### Band gap, electron affinity and ionisation energy of films that contain arsenic: calculated values

The table lists the calculated band gap, electron affinity and ionisation energy of 11 films that contain arsenic. All values were obtained with MS2 in VASP. All calculations start from structures relaxed earlier with PBEsol.

```
crystal             crystal structure                    film  band gap (eV)  electron affinity (eV)  ionisation energy (eV)
Al3In2As5(100)                   Imm2                   6.2 Å          0.523                    4.85                    5.37
Ge15As2N18(0001)                    –  8 Å, As at the surface          1.221                    4.53                    5.75
CdGeAs2(110)                    I-42d                   8.4 Å          0.695                    4.41                    5.10
AlAs(110)                 zinc blende                  18.1 Å          1.231                    4.41                    5.64
Al2In3As4N(010)                   R3m                   8.1 Å          0.920                    4.36                    5.28
AlGa4AsP4(100)                   Imm2                   7.8 Å          1.360                    4.17                    5.53
Al2GaIn3As3P3(010)                 Cm                  12.3 Å          1.352                    4.07                    5.42
AlIn4AsP4(11-20)                  R3m                   8.3 Å          1.502                    3.96                    5.47
AlIn2SbAs2(11-20)                P3m1                   8.7 Å          1.151                    3.96                    5.11
Al2SbAs(11-20)                   P3m1                  10.4 Å          1.277                    3.95                    5.23
AlBBiAs(11-20)                    R3m                   3.9 Å          1.434                    3.76                    5.20
```

The band gap is largest for AlIn4AsP4(11-20), at 1.502 eV, and smallest for Al3In2As5(100), at 0.523 eV. In most cases, a larger band gap goes with a smaller electron affinity. The tendency does not hold for AlGa4AsP4(100) compared with AlIn2SbAs2(11-20). Although the band gap of AlGa4AsP4(100) is larger, at 1.360 eV against 1.151 eV, its electron affinity of 4.17 eV is larger than the 3.96 eV of AlIn2SbAs2(11-20). The mean band gap is 1.405 eV among the 3 crystals that contain phosphorus and 1.056 eV among the others.